Calculated Young's modulus and volume per atom of crystals that contain yttrium

The table holds calculated Young's modulus and volume per atom of 13 crystals that contain yttrium. Method: PET-MAD-S 1.6. Program: UPET.

| crystal | structure | Young's modulus (GPa) | volume per atom (Å³) |
|---|---|---|---|
| BaCaY2Mg8 | P3m1 | 49.56 | 28.62 |
| YRe2GeC | Cmcm | 182.57 | 15.91 |
| Y2ScAlGa4N8 | P3m1 | 96.21 | 13.24 |
| Y2MgAg2Sn | P3m1 | 71.81 | 23.83 |
| Y4Mg2Ge3Sb | Amm2 | 111.17 | 23.35 |
| Y2Sc5N7 | R-3m | 344.94 | 12.22 |
| Y3GaP4 | Pm-3m | 114.11 | 22.18 |
| Y2ScInN4 | I-4m2 | 277.88 | 13.40 |
| YSc3GaN5 | R3m | 292.97 | 11.52 |
| YCu | CsCl type | 85.08 | 20.78 |
| YSc3InN5 | Cm | 303.38 | 12.27 |
| KYPt2P2 | Pmm2 | 85.24 | 20.60 |
| YMgAg | P6_3/mmc | 49.47 | 23.17 |

- Crystals with a larger volume per atom mostly have a lower Young's modulus.
- Y4Mg2Ge3Sb does not follow this. Its volume per atom is larger than that of YCu, 23.35 Å³ against 20.78 Å³. Yet its Young's modulus is higher: 111.17 GPa against 85.08 GPa.
- The volume per atom is largest for BaCaY2Mg8 (28.62 Å³) and smallest for YSc3GaN5 (11.52 Å³).
- 5 crystals contain nitrogen. Their mean volume per atom is 12.53 Å³. For the others it is 22.30 Å³.
- For Y2ScAlGa4N8 and Y2ScInN4, the volume per atom is close: 13.24 Å³ and 13.40 Å³. The Young's modulus, however, is 96.21 GPa for Y2ScAlGa4N8 and 277.88 GPa for Y2ScInN4.